## Table of distance to the site's neighbours and change in volume per atom for a set of point defects in crystals that contain copper

Using SevenNet with SevenNet-l3i5, we computed the distance to the site's neighbours and change in volume per atom for a set of 9 point defects in crystals that contain copper, listed in the table that follows.

\begin{tabular}{lrrrr}
\hline
crystal & crystal structure & defect & mean distance to neighbours (Å) & change in volume (\%) \\
\hline
YCu & CsCl type & 3.7\% La & 3.1188 & 0.589 \\
ScCuSi & P-62m & Hf-doped, cell of 27 atoms & 3.0039 & -0.254 \\
InCuTe2 & I-42d & Br-doped, cell of 32 atoms & 2.9992 & 0.901 \\
CuAu2 & P-3m1 & Zn-doped, cell of 27 atoms & 2.8259 & 0.361 \\
Cu & fcc & Ta-doped, cell of 27 atoms & 2.5953 & 1.985 \\
Cu2As & P4/nmm & 12.5\% P & 2.5570 & -1.141 \\
BaCuP & P6\_3/mmc & Ge-doped, cell of 24 atoms & 2.4664 & 1.381 \\
Ti2CuS4 & spinel & 6.25\% As & 2.4508 & 1.012 \\
CuSe2 & Pa-3 & 6.25\% S & 2.4124 & -1.135 \\
\hline
\end{tabular}

We see no clear connection between the change in volume per atom and the distance to the site's neighbours across these crystals.